# Comparing crystals of space group I4_1/amd that contain oxygen by band gaps

Below are 8 crystals of space group I4_1/amd that contain oxygen with their band gaps, as calculated in FLEUR with LDA (VWN). We relaxed the structures with PBE first and then ran the calculations on them. Unlike the other columns, the mean atomic mass needs no calculation beyond the formula.

| crystal | mean atomic mass (u) | band gap (eV) |
|---|---|---|
| MnFeO2 | 36 | 0.000 |
| SnO2 | 50 | 1.130 |
| HfO2 | 70 | 4.244 |
| ZrO2 | 41 | 3.788 |
| CaMnO2 | 32 | 1.010 |
| GeO2 | 35 | 1.916 |
| TiO2 | 27 | 2.011 |
| SiO2 | 20 | 5.740 |

In this table the band gap and the mean atomic mass do not seem to be related in any clear way. In the series TiO2 2.011 eV, ZrO2 3.788 eV, HfO2 4.244 eV, only one element changes, moving down a group, and the band gap goes up every time. SiO2 comes out with the largest band gap, at 5.740 eV, while MnFeO2 has the smallest band gap, at 0.000 eV.